### Table of band gaps for crystals of four elements

The table lists the band gaps of 17 crystals of four elements, calculated with PBE in GPAW with local orbitals. The crystal structures were relaxed beforehand with PBEsol. Mean atomic masses are taken from the chemical formula rather than from the calculations.

| crystal | structure | band gap (eV) | mean atomic mass (u) |
|---|---|---|---|
| CaMgZnO3 | P3m1 | 1.904 | 30 |
| Fe2SbAsS2 | P2_1 | 0.689 | 62 |
| CaCdC2O6 | R-3 | 3.613 | 27 |
| TaPb2SbO6 | Amm2 | 0.623 | 81 |
| AlIn2SbAs4 | P3m1 | 0.000 | 85 |
| TaCu3As2I2 | Cmm2 | 0.432 | 97 |
| Al2Ga2SbAs3 | Fmm2 | 0.684 | 67 |
| K2AuBiI6 | Fm-3m | 0.000 | 125 |
| Zn3Be2CdTe6 | P1 | 1.763 | 91 |
| MgZnHg2Se4 | P-4m2 | 0.318 | 101 |
| K2LiBiI6 | Fm-3m | 1.873 | 106 |
| ZrHfSn2O8 | C222 | 3.180 | 53 |
| Mg3ZnGe4Te12 | Pm | 0.000 | 98 |
| Li2HClO | Pnma | 5.529 | 13 |
| TaCu3As2I2 | Imm2 | 0.000 | 97 |
| ScInSnSe4 | I-4m2 | 0.000 | 85 |
| CaTi2PbO6 | Pmm2 | 2.283 | 44 |

- Averaged over the 6 crystals that contain oxygen, the band gap is 2.855 eV, compared with 0.524 eV for the others.
- Where the mean atomic mass is higher, the band gap is usually smaller, although the relation is not strict.
- The tendency does not hold for K2LiBiI6 and AlIn2SbAs4. Although K2LiBiI6 has a higher mean atomic mass (106 u, against 85 u for AlIn2SbAs4), its band gap of 1.873 eV is larger than the 0.000 eV of AlIn2SbAs4.